The minimum direct gaps shown below were not measured but calculated, with PBEsol in SIESTA, for 20 crystals that contain magnesium. Before these calculations, the crystal structures had already been relaxed with a different method, PBE. The mean atomic mass in the table is not a result of the calculations. It follows directly from the chemical formula.

```
crystal	structure	mean atomic mass (u)	minimum direct gap (eV)
MgBiSbSe4	C2/m	96	1.1
MgSnBi2O6	Cm	66	3.0
CaMgPt3O8	R3m	60	1.3
MgMnSe2	Fd-3m	59	1.1
MgSnP2	I-42d	51	1.2
Mg2HgO3	Immm	50	1.1
Mg6TeSe2S3	P4/mmm	44	1.8
Mg2SiSnP4	C2	40	1.6
Mg2SeS	R-3m	40	2.6
MgGeP2	I-42d	40	1.5
MgZrN2	R-3m	36	2.0
K2MgSnO4	F-43m	36	1.7
MgNb2O6	P-42_1m	34	2.5
MgZnO2	Pmc2_1	30	2.0
MgZnO2	Cmmm	30	2.0
MgZnO2	R3m	30	1.7
Mg2ZnO3	Immm	27	3.2
MgAl4CdO8	F-43m	27	3.4
MgTiO3	R-3	24	3.6
Mg2SiO4	I-42d	20	4.1
```

Among the crystals listed, 12 contain oxygen. Their minimum direct gap averages 2.5 eV, compared with 1.6 eV for the others. The minimum direct gap and the mean atomic mass generally move in opposite directions here: where the minimum direct gap is larger, the mean atomic mass is usually lower. Not every pair follows the trend, however. MgSnBi2O6 has a larger minimum direct gap than K2MgSnO4, with 3.0 eV compared with 1.7 eV, but its mean atomic mass of 66 u is higher than the 36 u of K2MgSnO4. We see the same kind of exception when we compare Mg2SeS with MgZnO2 (R3m). The minimum direct gap of Mg2SeS is larger, 2.6 eV rather than 1.7 eV, but its mean atomic mass is higher, with 40 u for Mg2SeS and 30 u for MgZnO2 (R3m).